I ran PBEsol calculations in the unnamed plane-wave code for 11 crystals with the hcp structure, and the table below gives the lattice parameter a, density and c/a ratio that came out of them.

\begin{tabular}{lrrr}
\hline
crystal & a (Å) & density (g/cm³) & c/a \\
\hline
Os & 2.729 & 22.74 & 1.578 \\
Pt & 2.729 & 21.40 & 1.720 \\
Hf & 3.159 & 13.72 & 1.583 \\
Fe & 2.429 & 9.45 & 1.582 \\
Ni & 2.447 & 9.34 & 1.642 \\
Gd & 3.566 & 8.33 & 1.597 \\
Zn & 2.636 & 7.75 & 1.767 \\
Zr & 3.185 & 6.74 & 1.607 \\
Y & 3.599 & 4.71 & 1.552 \\
Sc & 3.277 & 3.16 & 1.552 \\
Na & 3.718 & 1.05 & 1.634 \\
\hline
\end{tabular}

The lattice parameter a tends to move opposite to the density, in the sense that crystals whose density is higher mostly have a smaller lattice parameter a. Not every pair fits, though. Os has a density of 22.74 g/cm³ and Fe one of 9.45 g/cm³, so Os is the one with the higher density, and still its lattice parameter a of 2.729 Å is larger than the 2.429 Å of Fe. The same happens with Hf and Zn. At 13.72 g/cm³, Hf has a higher density than Zn (7.75 g/cm³), but its lattice parameter a (3.159 Å) is still larger than that of Zn (2.636 Å). No crystal in the table has a lattice parameter a above that of Na, which is 3.718 Å, or below that of Fe, which is 2.429 Å.